# Calculated minimum direct gap and effective electron mass of crystals of three elements

Listed below are the minimum direct gap and effective electron mass of 7 crystals of three elements. All values are calculated, with PBEsol as the method and CP2K as the program. Prior to these calculations, the crystal structures had been relaxed with r2SCAN+rVV10.

| crystal | minimum direct gap (eV) | electron mass (mₑ) |
|---|---|---|
| Lu2Ge2O5 (P-3m1) | 0.7 | 0.332 |
| Sc2Ge2O5 (P-3m1) | 0.9 | 0.566 |
| CrHg2O4 (C2/c) | 1.1 | 0.687 |
| W3MoO8 (P-6m2) | 1.2 | 0.611 |
| WMo3O8 (Pmm2) | 1.4 | 0.614 |
| Hg2MoO4 (C2/c) | 1.6 | 0.563 |
| Hg2WO4 (C2/c) | 1.7 | 0.542 |

Among all entries, the effective electron mass is largest for CrHg2O4, with 0.687 mₑ, and smallest for Lu2Ge2O5, with 0.332 mₑ. No clear relation between effective electron mass and minimum direct gap is apparent in this table.